Crystals that contain zinc: mean nearest-neighbour distance, density, band gap and formation energy

The table below lists the mean nearest-neighbour distance, density, band gap and formation energy of 11 crystals that contain zinc. All values were calculated with PBEsol in VASP.

```
crystal,structure,mean nearest-neighbour distance (Å),density (g/cm³),band gap (eV),formation energy (eV/atom)
ZnCd2Br4F2,I4/mmm,2.32,4.074,1.7,-1.220
Zn2GePbP4,I-4,2.38,5.150,0.4,-0.079
Zn4In2CuAgSe8,Amm2,2.46,5.595,0.3,-0.515
Cu2ZnSnS4,I-4,2.30,4.692,0.1,-0.489
Zn3Au3As2,Pmm2,2.60,10.915,0.0,0.048
LiZnGa2,P2/m,2.66,5.736,0.0,-0.146
Zn2Sn3S5,I4/mmm,2.50,5.082,0.0,-0.423
ZnCoTe2,P-3m1,2.62,8.051,0.0,-0.083
Mn6ZnAgC2,P4/mmm,2.08,7.636,0.0,0.037
Zn3Hg2Se3S2,R3m,2.43,6.326,0.0,-0.467
Zn4Cu2AuRh,Pmmm,2.59,10.706,0.0,-0.212
```

- When the crystals are compared, those with a higher density usually show a smaller band gap, though there may be exceptions.
- Zn2GePbP4 departs from this tendency: its density is higher than that of Cu2ZnSnS4 (5.150 g/cm³ against 4.692 g/cm³), yet its band gap is larger (0.4 eV against 0.1 eV).
- Likewise, Zn4In2CuAgSe8 does not follow the pattern when it is compared with Zn2Sn3S5. With 5.595 g/cm³ for Zn4In2CuAgSe8 and 5.082 g/cm³ for Zn2Sn3S5, Zn4In2CuAgSe8 has the higher density, but its band gap is larger (0.3 eV against 0.0 eV).
- Of the crystals in the table, Zn3Au3As2 has the highest density, at 10.915 g/cm³, and ZnCd2Br4F2 has the lowest density, at 4.074 g/cm³.

Calculations of this kind say nothing about whether all of these crystals can be made, and a few of them are known only on paper.